Listed below are the calculated maximum atomic spin moment, density of states near the Fermi level and degree of spin polarisation near the Fermi level of 6 crystals of two elements. The calculations were done with r2SCAN+rVV10 in VASP. Before these calculations, the structures were relaxed with a different method, PBE+D3(BJ). Unlike the other columns, the mean atomic mass does not come from the calculations but simply from the formula.

```
crystal  structure  mean atomic mass (u)  max. spin moment of an atom (μB)  DOS within 0.2 eV of the Fermi level (states/eV per atom)  degree of spin polarisation (%)
VTe2     CdI2 type                102.05                               1.5                                                        0.6                             72.3
VSe2      P6_3/mmc                 69.63                               1.1                                                        0.1                             20.4
VS2            R3m                 38.35                               0.9                                                        0.2                             52.6
TiBr3          R-3                 71.89                               0.9                                                        0.7                            100.0
CoS         P4/nmm                 45.50                               0.5                                                        0.6                             42.4
TiN         I4/mmm                 30.94                               0.2                                                        0.4                             16.8
```

Looking down the table, one sees that the density of states near the Fermi level mostly follows the degree of spin polarisation near the Fermi level: crystals with a higher degree of spin polarisation near the Fermi level usually have a higher density of states near the Fermi level. The trend does not hold for VSe2 and TiN. Although VSe2 has the higher degree of spin polarisation near the Fermi level of the two (20.4 % against 16.8 %), its density of states near the Fermi level is lower than that of TiN (0.1 states/eV per atom against 0.4 states/eV per atom).

If the table is split into the 3 crystals that contain vanadium and the others, the mean density of states near the Fermi level is 0.3 states/eV per atom for the first group and 0.6 states/eV per atom for the second. At the two ends of the range in density of states near the Fermi level are TiBr3, with 0.7 states/eV per atom, and VSe2, with 0.1 states/eV per atom.